### Calculated density, Fermi velocity and volume per atom for crystals of space group P4/mmm

This file covers 9 crystals of space group P4/mmm. Their density, Fermi velocity and volume per atom are results of calculations with r2SCAN+rVV10 in VASP 6.6.1, not measured values. Unlike the other columns, the mean atomic mass is obtained from the formula alone.

```
crystal  mean atomic mass (u)  density (g/cm³)  mean Fermi velocity (×10⁵ m/s)  volume per atom (Å³)
HfTaC2                   95.9            13.64                           8.619                 11.67
NiW                     121.3            15.43                           4.390                 13.05
SrCuO2                   45.8             5.81                           6.929                 13.09
TaNbRu2                 119.0            12.51                           4.083                 15.79
LaInN2                   70.4             7.36                           2.815                 15.89
NbWMo2                  117.2            12.04                           7.633                 16.16
NbAu3                   171.0            16.41                           6.398                 17.30
Ta2Cu                   141.8            13.32                           4.788                 17.67
BiSb                    165.4             8.64                          14.460                 31.77
```

BiSb shows the highest Fermi velocity in the set, 14.460 ×10⁵ m/s, while LaInN2 shows the lowest, 2.815 ×10⁵ m/s. In this table, the Fermi velocity and the volume per atom show no clear relation.